### Minimum direct gaps of crystals of four elements

For 12 crystals of four elements I calculated the minimum direct gaps with mBJ, using VASP, and collected the results below. These runs start from structures that r2SCAN had already relaxed. The mean atomic mass column isn't a calculated result. It follows directly from the formula.

| crystal | structure | minimum direct gap (eV) | mean atomic mass (u) |
|---|---|---|---|
| Ti2SiGeO8 | Imm2 | 2.91 | 27.04 |
| Mg2ScNbO6 | P4/mmm | 3.28 | 28.25 |
| Sc2AlInO6 | R3 | 5.77 | 32.77 |
| YSc4GaN6 | Cm | 1.43 | 35.21 |
| Y2CN2O2 | P-3m1 | 5.93 | 35.69 |
| Lu2YSc3O9 | P3m1 | 4.82 | 47.85 |
| AlGa2Ag3O6 | C2/m | 2.04 | 48.84 |
| BaTi3Pb2O9 | Cmmm | 2.37 | 55.95 |
| Ba2ZrSnO6 | Fm-3m | 5.02 | 58.06 |
| ZrTiPb2O6 | P4mm | 2.84 | 64.95 |
| Ba2Sn3PbO9 | P4/mmm | 3.30 | 65.47 |
| Zn2Cd3Se2S3 | Cm | 2.42 | 72.21 |

The minimum direct gap runs from 1.43 eV for YSc4GaN6 up to 5.93 eV for Y2CN2O2. I don't see any clear relation between minimum direct gap and mean atomic mass in this table. Look at Mg2ScNbO6 and Ba2Sn3PbO9: minimum direct gap of 3.28 eV and 3.30 eV, nearly equal, mean atomic mass of 28.25 u and 65.47 u, clearly not.